Results for crystals that contain titanium: densities of states near the Fermi level

For 10 crystals that contain titanium, the table gives the densities of states near the Fermi level as calculated with WC in ABINIT. Relaxation of the crystal structures had been done with r2SCAN before the present calculations. The mean atomic mass requires no calculation of the crystal. It follows from the formula alone.

```
crystal                    DOS within 0.2 eV of the Fermi level (states/eV per atom)  mean atomic mass (u)
TiTaMo2 (Heusler)                                                                1.2                   105
TiTaNb2 (Heusler)                                                                1.9                   104
BaTiS3 (cubic perovskite)                                                        0.3                    56
TiMoN2 (P4/mmm)                                                                  0.6                    43
TiMoCN (P3m1)                                                                    0.9                    42
TiNbCN (P4/mmm)                                                                  0.4                    42
ZrTi2N3 (Immm)                                                                   0.4                    38
TiSi (Pnma)                                                                      0.3                    38
TiAl (CsCl type)                                                                 1.2                    37
TiAl (P4/mmm)                                                                    0.9                    37
```

A nearly equal mean atomic mass, 105 u for TiTaMo2 and 104 u for TiTaNb2, does not mean a similar density of states near the Fermi level. The values are 1.2 states/eV per atom and 1.9 states/eV per atom. In this table, the mean atomic mass and the density of states near the Fermi level are not related in any clear way.